Table of density of states near the Fermi level and mean nearest-neighbour distance for crystals of space group I4/mmm

In the following table, 11 crystals of space group I4/mmm are compared by their density of states near the Fermi level and mean nearest-neighbour distance, as calculated with LDA in VASP 6.6.1. No calculation is involved in the mean atomic mass, which is obtained from the formula of each crystal.

```
crystal   mean atomic mass (u)  DOS within 0.2 eV of the Fermi level (states/eV per atom)  mean nearest-neighbour distance (Å)
NbRe2                      155                                                       0.78                                2.715
Bi2TeO2                    116                                                       0.04                                2.532
BaRu2As2                    98                                                       0.33                                2.600
SrPd2As2                    90                                                       0.37                                2.669
Cd3TeS2                     88                                                       0.16                                2.649
Zn5Te2S3                    68                                                       0.15                                2.442
Zr2HfN3                     67                                                       0.30                                2.232
Zr2HfC3                     66                                                       0.14                                2.301
Al4CuW                      59                                                       0.15                                2.564
Ni                          59                                                       1.63                                2.370
ZrTi4N5                     35                                                       0.40                                2.068
```

The mean nearest-neighbour distance and the density of states near the Fermi level of these crystals show no evident connection. The 3 crystals that contain tellurium have a mean density of states near the Fermi level of 0.12 states/eV per atom, compared with 0.51 states/eV per atom for the rest.